# Exercise: band gaps of crystals of space group P3m1

This exercise uses calculated data for 8 crystals of space group P3m1. The table gives band gaps, obtained with r2SCAN in GPAW 26.7.0. The crystal structures were relaxed beforehand with PBE+D3(BJ). The calculations do not produce the mean atomic mass. That value is fixed by the composition of each crystal.

```
crystal     band gap (eV)  mean atomic mass (u)
Ga4Se3S             1.450                    68
WSeS                0.614                    98
Al4Se3S             1.461                    47
NbMoSeS3            0.000                    61
ReWTe3S             0.000                   131
V2SeS3              0.000                    46
In4Se3S             0.896                    91
Nb3ReSe4S4          0.000                    76
```

Take Al4Se3S 1.461 eV, Ga4Se3S 1.450 eV, In4Se3S 0.896 eV. From one member to the next, a single element is replaced by the one below it in its group. Each step decreases the band gap. Does the band gap follow the mean atomic mass? For these crystals, no clear pattern emerges.